### Elastic constant C12, volume per atom, elastic constant C44 and elastic constant C33 in a set of crystals of space group P3m1

Using UPET 0.3.1 with PET-MAD-S 1.6, we calculated the elastic constant C12, volume per atom, elastic constant C44 and elastic constant C33 for 14 crystals of space group P3m1. The table shows what came out.

```
crystal	C12 (GPa)	volume per atom (Å³)	C44 (GPa)	C33 (GPa)
TaNb2VN4	144.79	10.333	212.08	723
Ta3VC2	114.28	13.112	82.06	449
TaNbC2	128.16	11.225	188.12	351
Cd2SiGeN4	83.85	12.843	45.59	346
Ga3P2N	63.97	17.152	53.86	227
GaInP2	49.86	22.949	31.65	159
Ge11Sn	36.57	24.060	28.69	130
Zn6TeSe3S2	44.59	22.600	25.07	123
Zn2Ga5Ge	49.83	19.739	8.55	109
MgZn5Hg2Te8	31.52	30.832	15.48	87
Cd2SeS	46.80	27.023	12.94	84
Cu2ICl	41.17	23.294	9.85	83
AlGaAg2Te4	37.70	31.340	7.74	78
Mg3ZnHg2Te6	30.47	33.505	9.24	68
```

The elastic constant C44 and the elastic constant C33 mostly rise together here. Not every pair fits. Cd2SeS has an elastic constant C44 of 12.94 GPa and Zn2Ga5Ge one of 8.55 GPa, so the elastic constant C44 of Cd2SeS is higher, but the elastic constant C33 of Cd2SeS is lower: 84 GPa, compared with 109 GPa for Zn2Ga5Ge. Of the crystals in the table, TaNb2VN4 has the highest elastic constant C44, at 212.08 GPa, and AlGaAg2Te4 has the lowest elastic constant C44, at 7.74 GPa.

It is worth keeping in mind that such calculations cannot tell us whether each of these crystals can be made, and a few exist only on paper.